Electron affinity, ionisation energy and band gap of films that contain zinc

This table holds 14 films that contain zinc. Each row gives the electron affinity, ionisation energy and band gap, calculated with PBE0@PBE in GPAW 26.7.0. We take the structures as relaxed with PBEsol.

| crystal | crystal structure | film | electron affinity (eV) | ionisation energy (eV) | band gap (eV) |
|---|---|---|---|---|---|
| ZnTe(10-10) | wurtzite | 11.1 Å | 2.7 | 6.011 | 3.27 |
| ZnCdTe2(110) | I-42d | 8.9 Å | 3.0 | 6.078 | 3.08 |
| ZnSe2(110) | Pa-3 | 8.8 Å | 3.6 | 6.159 | 2.55 |
| Zn2Cd2TeSe3(010) | Cm | 8.4 Å | 3.3 | 6.478 | 3.14 |
| ZnGeP2(110) | I-42d | 3.8 Å | 3.8 | 6.524 | 2.73 |
| Zn2TeS(11-20) | R3m | 4.0 Å | 2.4 | 6.750 | 4.36 |
| ZnCdSe2(010) | Cm | 8.3 Å | 3.4 | 6.787 | 3.34 |
| ZnCdSeS(11-20) | R3m | 6.1 Å | 3.3 | 6.841 | 3.53 |
| ZnSe(11-20) | wurtzite | 4.0 Å | 2.6 | 7.119 | 4.49 |
| ZnS(10-10) | wurtzite | 9.8 Å | 2.9 | 7.166 | 4.26 |
| MgZn4S5(100) | I-4 | 17.1 Å | 3.7 | 7.197 | 3.47 |
| Zn2SeS(010) | Cm | 3.9 Å | 2.5 | 7.289 | 4.76 |
| MgZnO2(11-20) | P3m1 | 8.2 Å | 2.9 | 7.606 | 4.67 |
| ZnCdF4(100) | Cmmm | 13.9 Å | 5.0 | 10.407 | 5.38 |

The band gap ranges from 2.55 eV for ZnSe2(110) to 5.38 eV for ZnCdF4(100). The band gap and the ionisation energy tend to rise together. A larger band gap usually goes with a higher ionisation energy. An exception is ZnTe(10-10) against ZnGeP2(110). Its band gap is larger (3.27 eV against 2.73 eV), yet its ionisation energy is lower (6.011 eV against 6.524 eV). Another exception comes from Zn2TeS(11-20) and MgZn4S5(100). The band gap of Zn2TeS(11-20) is 4.36 eV, and that of MgZn4S5(100) is 3.47 eV. So Zn2TeS(11-20) has the larger band gap. Still, its ionisation energy of 6.750 eV is lower than the 7.197 eV of MgZn4S5(100).